Lattice parameter a, density of states near the Fermi level and formation energy across crystals of space group P4/mmm that contain lead

Here are the lattice parameter a, density of states near the Fermi level and formation energy of 16 crystals of space group P4/mmm that contain lead, as obtained from r2SCAN calculations with the unnamed plane-wave code. Calculations of this kind do not show whether all of these crystals can be made, and some of them exist only on paper.

| crystal | a (Å) | DOS within 0.2 eV of the Fermi level (states/eV per atom) | formation energy (eV/atom) |
|---|---|---|---|
| CuHgPb2O4 | 3.8237 | 0.101 | -0.8199 |
| CdPbSeS | 4.1723 | 0.116 | -0.5941 |
| TaPb2BiO6 | 4.2304 | 0.161 | -1.6245 |
| ZnPbSeS | 4.1029 | 0.172 | -0.4033 |
| NbRuPb2O6 | 4.0213 | 0.213 | -1.7471 |
| TiNbPb2O6 | 4.0007 | 0.238 | -2.3708 |
| Fe2SnPbO6 | 3.8491 | 0.280 | -1.2616 |
| Ti2Pb2O5 | 3.8775 | 0.305 | -2.2419 |
| SrNb2PbO6 | 4.0427 | 0.307 | -2.6328 |
| NbSnPb2O6 | 4.0890 | 0.366 | -1.8386 |
| HfNbPb2O6 | 4.0950 | 0.381 | -2.4266 |
| InPt5Pb | 3.9899 | 0.415 | -0.2750 |
| PtPbTeSe | 4.0793 | 0.416 | -0.1477 |
| Sc2SnPbO6 | 4.0292 | 0.482 | -2.0599 |
| CuPbSe2 | 4.0792 | 0.580 | -0.1475 |
| CuPbTe2 | 4.3471 | 0.629 | 0.0158 |

CuPbTe2 has the highest density of states near the Fermi level in the table at 0.629 states/eV per atom, and CuHgPb2O4 the lowest density of states near the Fermi level at 0.101 states/eV per atom. In this table the formation energy and the density of states near the Fermi level show no clear relation. Of these crystals, 3 contain copper. Their mean density of states near the Fermi level is 0.437 states/eV per atom, while the others have a mean of 0.296 states/eV per atom.